Calculated gap between filled and empty levels, distance to the site's neighbours and maximum atomic spin moment of 14 vanadium-doped crystals are collected in the table. All values were obtained with PBE in Quantum ESPRESSO 7.5.

```
crystal    crystal structure                     defect  gap between filled and empty levels (eV)  mean distance to neighbours (Å)  max. spin moment of an atom (μB)
HfSi2SnO8              I-4m2  V-doped, cell of 48 atoms                                     0.886                             2.13                              0.89
HfTiGe2O8               Cmmm  V-doped, cell of 24 atoms                                     0.616                             1.96                              0.77
HfGeO4                I4_1/a  V-doped, cell of 24 atoms                                     0.526                             2.13                              0.88
ZrTi3O8                 C222  V-doped, cell of 36 atoms                                     0.255                             2.01                              0.71
TiGeO4                  Cmmm  V-doped, cell of 24 atoms                                     0.205                             1.94                              0.69
HgTe                  P3_121  V-doped, cell of 24 atoms                                     0.179                             2.77                              2.36
Zr2HfTiO8              I-42m  V-doped, cell of 48 atoms                                     0.139                             1.83                              0.72
Si2GeN4                I-42d  V-doped, cell of 28 atoms                                     0.132                             1.89                              0.74
ZrTiO4                Pmn2_1  V-doped, cell of 24 atoms                                     0.051                             1.90                              0.69
Cu2ZnSnS4                I-4  V-doped, cell of 32 atoms                                     0.000                             2.28                              1.08
SrZrO3      cubic perovskite  V-doped, cell of 40 atoms                                     0.000                             1.98                              0.77
Zr3HfO8                 Immm  V-doped, cell of 24 atoms                                     0.000                             2.01                              0.83
HfGeSn2N4                 Cm  V-doped, cell of 32 atoms                                     0.000                             1.88                              0.57
SrHfO3                I4/mcm  V-doped, cell of 40 atoms                                     0.000                             1.99                              0.79
```

Values of the maximum atomic spin moment lie between 0.57 μB, for V-doped HfGeSn2N4, and 2.36 μB, for V-doped HgTe. The maximum atomic spin moment mostly increases together with the distance to the site's neighbours. Compared with V-doped HfTiGe2O8, V-doped ZrTi3O8 has a larger distance to the site's neighbours (2.01 Å against 1.96 Å) but a smaller maximum atomic spin moment (0.71 μB against 0.77 μB), contrary to the trend. For the 10 crystals that contain oxygen, the mean maximum atomic spin moment is 0.77 μB. The remaining crystals average 1.19 μB.